## Lattice parameter a, density of states near the Fermi level and Debye temperature of crystals with the fcc structure

The table below lists the lattice parameter a, density of states near the Fermi level and Debye temperature of 6 crystals with the fcc structure. All values were calculated with revTPSS in VASP.

| crystal | a (Å) | DOS within 0.2 eV of the Fermi level (states/eV per atom) | elastic Debye temperature (K) |
|---|---|---|---|
| Au | 4.09 | 0.279 | 165.2 |
| Ti | 4.08 | 1.623 | 390.8 |
| Pt | 3.92 | 1.763 | 233.9 |
| Pd | 3.88 | 2.080 | 293.0 |
| Cu | 3.55 | 0.292 | 397.4 |
| Ni | 3.46 | 1.461 | 532.0 |

When the crystals are compared in pairs, the one with the larger lattice parameter a usually has the lower Debye temperature. An exception to this tendency is formed by Ti and Pt. The lattice parameter a of Ti is larger (4.08 Å against 3.92 Å), yet its Debye temperature (390.8 K) is higher than that of Pt (233.9 K). The Debye temperature ranges from 165.2 K for Au to 532.0 K for Ni.